### Crystals that contain gold, calculated density, density of states near the Fermi level and volume per atom

The table holds density, density of states near the Fermi level and volume per atom for 11 crystals that contain gold. The values come from PBE+D3(BJ) calculations run in VASP 6.6.1.

| crystal | structure | density (g/cm³) | DOS within 0.2 eV of the Fermi level (states/eV per atom) | volume per atom (Å³) |
|---|---|---|---|---|
| AlAuBr4 | R-3m | 6.002 | 0.93 | 25.06 |
| Cu2Au2O5 | P-3m1 | 9.901 | 0.76 | 11.20 |
| CuAuO4 | Amm2 | 7.989 | 0.63 | 11.24 |
| AuBiPF | P3m1 | 8.342 | 0.51 | 22.69 |
| AuSe | rock salt | 11.511 | 0.47 | 19.90 |
| AuSbPBr | P3m1 | 7.040 | 0.38 | 25.33 |
| InCdAu2Sn | P-6m2 | 10.737 | 0.36 | 22.88 |
| AuPb2 | I4/mcm | 13.220 | 0.36 | 25.60 |
| Au4Si3 | R-3m | 11.904 | 0.35 | 17.38 |
| Cd2Au | I4/mcm | 11.276 | 0.35 | 20.71 |
| Au4Ge3 | R-3m | 12.895 | 0.33 | 18.50 |

Density ranges from 6.002 g/cm³ for AlAuBr4 to 13.220 g/cm³ for AuPb2. The tendency is clear but not strict: a higher density usually means a lower density of states near the Fermi level. Compare Cu2Au2O5 with AuSbPBr: density 9.901 g/cm³ against 7.040 g/cm³, density of states near the Fermi level 0.76 states/eV per atom against 0.38 states/eV per atom. The density of Cu2Au2O5 is higher, yet its density of states near the Fermi level is higher. One more exception: for AuSe the density is higher than for InCdAu2Sn, 11.511 g/cm³ compared with 10.737 g/cm³, but the density of states near the Fermi level is higher, 0.47 states/eV per atom compared with 0.36 states/eV per atom.